Results for crystals of space group P4_2/mnm that contain oxygen: maximum atomic spin moment and volume per atom

The following table holds results for 19 crystals of space group P4_2/mnm that contain oxygen, namely their maximum atomic spin moment and volume per atom. These were computed with PBE+U in VASP 6.6.1.

| crystal | max. spin moment of an atom (μB) | volume per atom (Å³) |
|---|---|---|
| Ta2MnO6 | 4.61 | 12.2 |
| Rb2Mn6O7 | 4.57 | 15.3 |
| Cs2Mn6O7 | 4.57 | 15.9 |
| K2Mn6O7 | 4.56 | 14.8 |
| Cs2Mn4Zn2O7 | 4.54 | 15.6 |
| Na2Mn4Zn2O7 | 4.49 | 13.8 |
| Li2CdFeO3 | 3.74 | 12.5 |
| Cs2Zn2Fe4O7 | 3.69 | 15.0 |
| Cs4K2Fe2O5 | 3.67 | 25.7 |
| Rb2Na4Fe2O5 | 3.63 | 17.5 |
| Nb2CrO6 | 3.17 | 11.8 |
| KNa2CrO3 | 2.89 | 16.4 |
| K2Zn2Co4O7 | 2.63 | 13.5 |
| Cs6Co2O5 | 2.52 | 26.3 |
| NaCoAg2O3 | 1.92 | 14.3 |
| Ta2NiO6 | 1.80 | 11.7 |
| K2Na4Ni2O5 | 1.58 | 16.2 |
| Rb2Na4Ni2O5 | 1.58 | 16.7 |
| NiAg3O3 | 0.00 | 12.9 |

In this table, the maximum atomic spin moment and the volume per atom show no clear relation to each other. The largest volume per atom in the table belongs to Cs6Co2O5 (26.3 Å³), and the smallest to Ta2NiO6 (11.7 Å³).